**Maximum gap near the Fermi level and maximum atomic spin moment across point defects in crystals that contain hafnium**

For 14 point defects in crystals that contain hafnium, the table gives maximum gap near the Fermi level and maximum atomic spin moment. Everything in it was computed with PBE in CP2K 2026.2. The structures themselves come from an earlier relaxation with PBEsol, not with the method used here.

| crystal | crystal structure | defect | max. gap near the Fermi level (eV) | max. spin moment of an atom (μB) |
|---|---|---|---|---|
| Cs2HfF6 | P-3m1 | F vacancy, cell of 26 atoms | 5.8 | 0.89 |
| HfGeO4 | F-43m | Ga-doped, cell of 24 atoms | 4.3 | 0.24 |
| HfO2 | P4_2/nmc | Ta-doped, +0.5% biaxial strain in the (001) plane, cell of 24 atoms | 3.9 | 0.99 |
| Zr3HfO8 | P-4m2 | Zr vacancy (site 1 of 2), cell of 47 atoms | 3.3 | 0.74 |
| HfZn2GeO6 | R3 | Hf vacancy, cell of 39 atoms | 3.3 | 0.00 |
| ZrHfO4 | P-4m2 | 25% Bi | 3.2 | 0.20 |
| HfTi3O8 | Cm | 16.7% Sb | 2.7 | 0.27 |
| ZrHfGe2O8 | I-4m2 | Sb-doped, cell of 36 atoms | 2.4 | 0.36 |
| HfSiGe2O8 | Cmmm | 12.5% N | 1.8 | 0.91 |
| HfTiO4 | I-4m2 | V-doped, cell of 30 atoms | 1.4 | 0.90 |
| HfSiO4 | P2_1 | Fe-doped, cell of 24 atoms | 1.4 | 3.09 |
| HfSiSn2O8 | Cmmm | P-doped, cell of 24 atoms | 0.8 | 0.88 |
| Mg4HfN4 | P-43m | N interstitial, cell of 37 atoms | 0.7 | 0.53 |
| HfSiC2 | R3m | Si vacancy, cell of 27 atoms | 0.5 | 0.52 |

The largest maximum atomic spin moment here belongs to Fe-doped HfSiO4, at 3.09 μB. The smallest maximum atomic spin moment belongs to the Hf vacancy in HfZn2GeO6, at 0.00 μB. There's no clear trend linking the maximum gap near the Fermi level to the maximum atomic spin moment among these crystals. A similar maximum atomic spin moment doesn't mean a similar maximum gap near the Fermi level here. The F vacancy in Cs2HfF6 and P-doped HfSiSn2O8 have 0.89 μB and 0.88 μB, but 5.8 eV and 0.8 eV.